**Shear modulus and Debye temperature of crystals of space group C2/m**

For 17 crystals of space group C2/m, the shear modulus and Debye temperature were calculated with HSE06. The program used was the unnamed code. The table below shows the results. The column with the mean atomic mass was not calculated. It is obtained from the formula of each crystal.

| crystal | shear modulus (GPa) | elastic Debye temperature (K) | mean atomic mass (u) |
|---|---|---|---|
| VMoSi4 | 164.0 | 760 | 43.2 |
| NbMoSi4 | 163.2 | 712 | 50.2 |
| NbW4Mo | 139.2 | 389 | 154.0 |
| MoP2 | 137.1 | 643 | 52.6 |
| NbO2 | 62.7 | 491 | 41.6 |
| HfZn3Al2Ga | 54.5 | 363 | 71.2 |
| HfZn3AlGa2 | 53.0 | 344 | 77.3 |
| MgSb2O6 | 49.9 | 436 | 40.4 |
| Sr4MnCuO6 | 47.8 | 407 | 47.1 |
| Sc2InCu3O6 | 45.0 | 419 | 40.9 |
| MgTa2O6 | 44.8 | 361 | 53.6 |
| ScIn2Cu3O6 | 42.1 | 381 | 46.8 |
| Mg6Te5Se | 34.8 | 304 | 71.9 |
| Cd5PbS6 | 33.0 | 276 | 80.1 |
| CdPb5S6 | 27.1 | 218 | 111.7 |
| CdPbS2 | 26.9 | 232 | 95.9 |
| Ca2MgHg3O6 | 23.4 | 245 | 66.9 |

The highest Debye temperature in the table belongs to VMoSi4 (760 K), and the lowest to CdPb5S6 (218 K). When the crystals are compared by Debye temperature, those with a higher Debye temperature mostly also have a higher shear modulus. Sc2InCu3O6 and HfZn3Al2Ga do not follow this tendency. Sc2InCu3O6 has the higher Debye temperature (419 K against 363 K), but its shear modulus is lower (45.0 GPa against 54.5 GPa). Keep in mind that a calculated crystal is not necessarily one that can be made. Some of the crystals here exist only on paper.